# Table of densities of states near the Fermi level for crystals that contain germanium

For 12 crystals that contain germanium, I calculated the densities of states near the Fermi level with LDA as implemented in FLEUR MaX-R8.1. The results are collected in the following table. Prior to these calculations, the crystal structures were relaxed with r2SCAN. Note on the mean atomic mass: it follows from the formula and does not depend on the calculations. Some of the crystals considered here exist only on paper, and these calculations do not establish whether they can be made.

```
crystal,DOS within 0.2 eV of the Fermi level (states/eV per atom),mean atomic mass (u)
Si3Ge2SnC2 (Pmm2),0.276,46.53
MgScGe (P6_3/mmc),0.480,47.30
Ge3C (P-4m2),0.092,57.48
Ni5GeAs (P4/mmm),0.608,63.00
CoNiGe2 (Pmn2_1),0.370,65.72
ScCdGe (P6_3mc),0.474,76.67
TiNiGePb (Pmn2_1),0.416,96.60
NiIrGe (P4/nmm),0.906,107.85
PtIrSiGe (Pmn2_1),0.147,122.00
PtGe (Pnma),0.258,133.86
W2Ge (P-31m),0.466,146.77
GeSnPb6 (P-42m),0.261,179.32
```

The density of states near the Fermi level ranges from 0.092 states/eV per atom for Ge3C to 0.906 states/eV per atom for NiIrGe. For these crystals, knowing the mean atomic mass says little about the density of states near the Fermi level. I find a mean density of states near the Fermi level of 0.575 states/eV per atom for the 4 crystals that contain nickel, and 0.307 states/eV per atom for the rest.